**Density, formation energy, band gap and volume per atom of crystals that contain oxygen**

This table covers 9 crystals that contain oxygen. Its columns give the density, formation energy, band gap and volume per atom, computed with r2SCAN+rVV10 using the unnamed plane-wave code.

| crystal | density (g/cm³) | formation energy (eV/atom) | band gap (eV) | volume per atom (Å³) |
|---|---|---|---|---|
| HfSiO4 (I4_1/amd) | 7.0 | −3.51 | 6.0 | 10.71 |
| ZrGe2O6 (P-31m) | 5.9 | −2.52 | 4.2 | 10.39 |
| YAlO3 (cubic perovskite) | 5.5 | −3.60 | 3.4 | 9.91 |
| ZnMoO4 (P2/c) | 5.8 | −2.03 | 2.5 | 10.77 |
| SrNiO3 (P6_3mc) | 5.5 | −2.00 | 1.7 | 11.74 |
| Sr2CaZn2Sb2O8 (I4/mmm) | 5.6 | −1.96 | 0.0 | 14.23 |
| Zn2Sn3O5 (R-3m) | 7.2 | −1.01 | 0.0 | 13.10 |
| Ba2TaBiO6 (P4/mmm) | 8.1 | −2.66 | 0.0 | 15.66 |
| MoSO (P4/nmm) | 5.7 | −1.03 | 0.0 | 13.87 |

Put the band gap next to the volume per atom. Where the band gap is larger, the volume per atom is mostly smaller. Not every pair follows this. For HfSiO4, the band gap is 6.0 eV, above the 3.4 eV of YAlO3. But the volume per atom of HfSiO4 is 10.71 Å³, which is larger than the 9.91 Å³ of YAlO3.